My calculations with r2SCAN in VASP 6.6.1 gave the band gap, reflectance at 589 nm and volume per atom of the 8 crystals of space group C2 shown in the table. I should point out that these calculations cannot tell whether every one of these crystals can be made. Some of them exist only on paper.

```
crystal       band gap (eV)  reflectance at 589 nm (%)  volume per atom (Å³)
Cu4AuSn                0.00                       71.1                  14.2
Cu3Au2Sn               0.00                       66.7                  15.4
W2Mo4Si3               0.00                       52.8                  17.6
Sc2In2Sb3F3            0.00                       43.3                  25.6
Sc2In2P3F3             0.73                       33.3                  20.4
CuAsN2                 0.00                       24.8                  11.6
NaAl2Ag3B2S8           2.65                       19.1                  18.9
Sc2In2N3F3             2.14                       18.0                  13.6
```

The reflectance at 589 nm ranges from 18.0 % for Sc2In2N3F3 to 71.1 % for Cu4AuSn. There is a rough trend in the table. The crystals with a larger band gap usually have a lower reflectance at 589 nm.

I noticed at least one case that does not fit. With 0.73 eV, the band gap of Sc2In2P3F3 is larger than the 0.00 eV of CuAsN2, but the reflectance at 589 nm of Sc2In2P3F3 is higher, at 33.3 % against 24.8 %. I split the table into the 3 crystals that contain copper and the rest. The first group has a mean reflectance at 589 nm of 54.2 %, the second one of 33.3 %.